We calculated the density of states at the Fermi level and maximum atomic spin moment of 6 crystals of three elements with LDA, using VASP 6.6.1, and collected the results in the table. The crystal structures were relaxed beforehand with another method, rVV10. Mean atomic masses were taken from the formulas, not from the calculations.

| crystal | structure | DOS at the Fermi level (states/eV per atom) | mean atomic mass (u) | max. spin moment of an atom (μB) |
|---|---|---|---|---|
| ReMoTe4 | P-6m2 | 0.700 | 132.1 | 0.0 |
| ReMoSe4 | P-6m2 | 0.855 | 99.7 | 0.0 |
| Mn2PI | P3m1 | 0.594 | 66.9 | 3.5 |
| Mn2PBr | P3m1 | 0.575 | 55.2 | 3.5 |
| V3Se2S4 | P-3m1 | 0.863 | 48.8 | 0.4 |
| Mn2PCl | P3m1 | 0.454 | 44.1 | 3.5 |

The highest density of states at the Fermi level in the table belongs to V3Se2S4 (0.863 states/eV per atom), the lowest to Mn2PCl (0.454 states/eV per atom). Compare the density of states at the Fermi level and maximum atomic spin moment columns: a higher density of states at the Fermi level tends to go with a smaller maximum atomic spin moment. One pair that goes against it is V3Se2S4 (density of states at the Fermi level 0.863 states/eV per atom, maximum atomic spin moment 0.4 μB) and ReMoTe4 (density of states at the Fermi level 0.700 states/eV per atom, maximum atomic spin moment 0.0 μB). V3Se2S4 has the higher density of states at the Fermi level, yet its maximum atomic spin moment is larger. Averaged over the 3 crystals that contain phosphorus, the density of states at the Fermi level is 0.541 states/eV per atom. The remaining crystals average 0.806 states/eV per atom.